Crystals of space group F-43m that contain oxygen: calculated volume per atom and minimum optical phonon frequency

For 6 crystals of space group F-43m that contain oxygen, the table reports volume per atom and minimum optical phonon frequency. All entries come from MACE-MPA-0+D3(BJ) calculations run in MACE.

| crystal | volume per atom (Å³) | min. optical phonon at Γ (cm⁻¹) |
|---|---|---|
| BaCaHfTiO6 | 13.14 | -163 |
| SrLaZnSbO6 | 12.83 | -227 |
| KHfTiBiO6 | 12.79 | -234 |
| CaTaVO6 | 12.71 | -149 |
| LiHfTiBiO6 | 12.55 | -256 |
| Sc4ZnCdO8 | 12.51 | 113 |

At 13.14 Å³, the volume per atom of BaCaHfTiO6 is the largest listed. Sc4ZnCdO8 sits at the other end with 12.51 Å³. Between minimum optical phonon frequency and volume per atom, the table shows no evident link.

Imaginary phonon frequencies are listed here as negative numbers. Where one appears, the structure is not stable in this form.